# Crystals of space group P6_3/mmc: mean nearest-neighbour distance and formation energy

Calculations with SevenNet-l3i5 in SevenNet gave the mean nearest-neighbour distance and formation energy of 9 crystals of space group P6_3/mmc. The table shows the results. The mean atomic mass is set by the formula of each crystal. The calculations do not affect it.

```
crystal  mean nearest-neighbour distance (Å)  formation energy (eV/atom)  mean atomic mass (u)
LiTlFe2                               2.5512                        0.37                  80.8
InNi2                                 2.5308                       -0.05                  77.4
TaMn2                                 2.5059                       -0.27                  96.9
MnNiGe                                2.4410                       -0.27                  62.1
BaRuO3                                2.1986                       -1.77                  57.3
MgO                                   2.0321                       -2.66                  20.2
SnO2                                  1.9363                       -1.21                  50.2
GeO2                                  1.7308                       -1.50                  34.9
SiO2                                  1.6149                       -2.79                  20.0
```

The mean atomic mass and the formation energy tend to rise together. A higher mean atomic mass usually goes with a higher formation energy. An exception is TaMn2. Its mean atomic mass of 96.9 u is higher than the 77.4 u of InNi2. Its formation energy of -0.27 eV/atom is lower than the -0.05 eV/atom of InNi2. A mean formation energy of -1.99 eV/atom holds for the 5 crystals that contain oxygen. The other crystals have a mean formation energy of -0.06 eV/atom.